Calculated values of band gap, ionisation energy and electron affinity for 8 films that contain oxygen are collected in the table. All calculations used LDA+U and were run in SIESTA 5.4.2. The crystal structures had been relaxed beforehand with PBEsol.

```json
[
  {"crystal": "Sr2HfTiO6(100)", "crystal structure": "I4/m", "film": "11.2 Å", "band gap (eV)": 3.27, "ionisation energy (eV)": 6.278, "electron affinity (eV)": 3.01},
  {"crystal": "ZrTiO4(100)", "crystal structure": "I-4m2", "film": "5.8 Å", "band gap (eV)": 2.79, "ionisation energy (eV)": 6.746, "electron affinity (eV)": 3.96},
  {"crystal": "TiO2(001)", "crystal structure": "Pbcn", "film": "7.3 Å", "band gap (eV)": 2.40, "ionisation energy (eV)": 6.684, "electron affinity (eV)": 4.28},
  {"crystal": "TiGeO4(100)", "crystal structure": "Pmn2_1", "film": "8.7 Å", "band gap (eV)": 2.06, "ionisation energy (eV)": 6.486, "electron affinity (eV)": 4.43},
  {"crystal": "Cu2O(111)", "crystal structure": "Pn-3m", "film": "9.8 Å", "band gap (eV)": 0.84, "ionisation energy (eV)": 5.424, "electron affinity (eV)": 4.59},
  {"crystal": "MgV2O6(110)", "crystal structure": "C2/m", "film": "6.5 Å", "band gap (eV)": 2.73, "ionisation energy (eV)": 7.590, "electron affinity (eV)": 4.86},
  {"crystal": "TaVO5(010)", "crystal structure": "P2_1/m", "film": "3.7 Å", "band gap (eV)": 1.92, "ionisation energy (eV)": 6.936, "electron affinity (eV)": 5.01},
  {"crystal": "NiWO4(110)", "crystal structure": "P2/c", "film": "7.1 Å", "band gap (eV)": 1.64, "ionisation energy (eV)": 7.752, "electron affinity (eV)": 6.11}
]
```

Ordered by electron affinity, the crystals fall roughly into the reverse order of band gap. The trend does not hold for MgV2O6(110) relative to TiGeO4(100). The electron affinity is larger for MgV2O6(110) (4.86 eV) than for TiGeO4(100) (4.43 eV), while the band gap is larger for MgV2O6(110) (2.73 eV) than for TiGeO4(100) (2.06 eV). Sr2HfTiO6(100) has the largest band gap in the table, at 3.27 eV, and Cu2O(111) the smallest, at 0.84 eV. The 4 crystals that contain titanium have a mean band gap of 2.63 eV, the others one of 1.78 eV.